## Crystals that contain hafnium and their calculated Young's modulus, density and longitudinal speed of sound

For 14 crystals that contain hafnium we calculated the Young's modulus, density and longitudinal speed of sound with PET-MAD-S 1.6+D3(BJ), using UPET 0.3.1, and the results are collected in the table below.

<table>
<tr><th>crystal</th><th>structure</th><th>Young's modulus (GPa)</th><th>density (g/cm³)</th><th>longitudinal speed of sound (km/s)</th></tr>
<tr><td>Hf3Si3N8</td><td>R-3m</td><td>233</td><td>8.197</td><td>6.61</td></tr>
<tr><td>HfSiSe</td><td>P4/nmm</td><td>178</td><td>8.777</td><td>4.77</td></tr>
<tr><td>HfSiSn2O8</td><td>Cmmm</td><td>312</td><td>7.230</td><td>7.40</td></tr>
<tr><td>HfO2</td><td>Pa-3</td><td>288</td><td>10.251</td><td>6.26</td></tr>
<tr><td>HfSi2Ge3N8</td><td>C2</td><td>238</td><td>6.064</td><td>7.07</td></tr>
<tr><td>Hf2TiSi3C6</td><td>Cm</td><td>195</td><td>6.230</td><td>6.82</td></tr>
<tr><td>Hf3Si3N8</td><td>P-6</td><td>127</td><td>6.540</td><td>5.61</td></tr>
<tr><td>HfPtSi</td><td>half-Heusler</td><td>185</td><td>12.101</td><td>4.73</td></tr>
<tr><td>ZrHfMo4O16</td><td>C2/m</td><td>64</td><td>4.704</td><td>3.80</td></tr>
<tr><td>SrLi2HfGe2</td><td>P-62m</td><td>108</td><td>5.943</td><td>4.46</td></tr>
<tr><td>Hf3Si3N8</td><td>R3</td><td>217</td><td>7.592</td><td>6.00</td></tr>
<tr><td>HfSnO4</td><td>P-42_1m</td><td>272</td><td>8.165</td><td>6.63</td></tr>
<tr><td>Zr3HfSi4S4</td><td>I4mm</td><td>215</td><td>5.752</td><td>6.54</td></tr>
<tr><td>ZrHf3Si4S4</td><td>I4mm</td><td>225</td><td>7.304</td><td>5.95</td></tr>
</table>

The longitudinal speed of sound tends to follow the Young's modulus, being higher for most crystals whose Young's modulus is higher. A counterexample is HfO2, whose Young's modulus (288 GPa) is higher than that of Hf2TiSi3C6 (195 GPa) but whose longitudinal speed of sound (6.26 km/s) is lower than the value for Hf2TiSi3C6 (6.82 km/s). The Young's modulus is highest for HfSiSn2O8 (312 GPa) and lowest for ZrHfMo4O16 (64 GPa).